Below are 12 crystals of space group Fm-3m. Their maximum atomic spin moments were calculated with HSE06. The program was VASP 6.6.1. The structures used here come from an earlier relaxation with PBE. Note the difference between the columns. The mean atomic mass follows from the formula, not from the calculations.

```
crystal    mean atomic mass (u)  max. spin moment of an atom (μB)
Ba2LiOsO6                    57                             0.002
Cs2TiAgF6                    54                             0.929
Rb2TiAgF6                    44                             0.929
Cs2MoCl6                     64                             1.805
K2ReCl6                      53                             2.629
CoPb2TeO6                    70                             2.713
K2ReI6                      114                             2.716
Rb2KCrF6                     38                             2.886
K3ErI6                      105                             2.929
Cs2TlFeF6                    64                             4.338
Cs2NaFeF6                    46                             4.345
RbKMn2F6                     35                             4.649
```

No crystal in the table has a maximum atomic spin moment above that of RbKMn2F6, which is 4.649 μB. No crystal has one below that of Ba2LiOsO6, which is 0.002 μB. For these crystals, knowing the mean atomic mass does not help to guess the maximum atomic spin moment.